The table lists the density and formation energy of 16 crystals of space group R3 that contain selenium. All values were calculated with r2SCAN in the unnamed code.

```
crystal      density (g/cm³)  formation energy (eV/atom)
Pd4TeSe7               7.343                     -0.2821
Pd4Te5Se3              7.756                     -0.2877
LiTa2AgSe6             6.937                     -0.7090
Mg6Se5S                3.089                     -1.5025
Cd6Se5S                5.395                     -0.7720
Mg2TiGeSe6             4.728                     -0.9299
PdPt3Te3Se5            9.396                     -0.2501
Li2TaNbSe6             5.671                     -0.9220
Hg6Se5S                7.792                     -0.2449
Mg2HfGeSe6             5.467                     -1.0013
Mg2GeSnSe6             5.028                     -0.6763
PdPt3Te5Se3            9.524                     -0.2504
AlGaIn2Se6             5.688                     -0.6695
Zn6Se5S                5.107                     -0.8641
Mg2SiGeSe6             4.726                     -0.6478
Y3Au3Se4S2             6.524                     -1.2115
```

Ordering the crystals by rising formation energy puts them roughly in order of rising density too. The tendency does not hold for Mg2SiGeSe6 and Y3Au3Se4S2. With -0.6478 eV/atom, Mg2SiGeSe6 has a higher formation energy than Y3Au3Se4S2 (-1.2115 eV/atom), while its density, 4.726 g/cm³, is lower than that of Y3Au3Se4S2 (6.524 g/cm³). In the table, 4 crystals contain palladium. Their mean density is 8.505 g/cm³, compared with 5.513 g/cm³ for the rest.